Table of crystals that contain aluminium: effective hole mass, effective electron mass and Debye temperature

Below, the effective hole mass, effective electron mass and Debye temperature of 9 crystals that contain aluminium are shown. These values were obtained from PBEsol calculations in VASP 6.6.1.

| crystal | hole mass (mₑ) | electron mass (mₑ) | elastic Debye temperature (K) |
|---|---|---|---|
| Al4Bi2SbAs (P-4m2) | 0.072 | 0.03 | 248 |
| Al2InSbAs2 (I-4m2) | 0.127 | 0.07 | 290 |
| Al2Ag2SO3 (C2) | 1.827 | 0.26 | 306 |
| Al2In3SbP4 (Cm) | 0.314 | 0.09 | 317 |
| AlGa3InP5 (R3m) | 0.274 | 0.16 | 405 |
| Sc2AlInN4 (P3m1) | 0.614 | 0.25 | 471 |
| CaAl2SnO6 (R-3) | 2.273 | 0.43 | 580 |
| Al3In2BN6 (P1) | 1.823 | 0.29 | 686 |
| Al4PN3 (Pm-3m) | 0.416 | 0.26 | 993 |

The Debye temperature ranges from 248 K for Al4Bi2SbAs to 993 K for Al4PN3. On the whole, the Debye temperature is higher in crystals whose effective electron mass is larger. The trend is not without exceptions. Against this tendency, the Debye temperature of Al2Ag2SO3 (306 K) is lower than that of AlGa3InP5 (405 K), although Al2Ag2SO3 has a larger effective electron mass (0.26 mₑ against 0.16 mₑ). Of these crystals, 3 contain nitrogen. Their mean Debye temperature is 717 K. For the others, it is 358 K.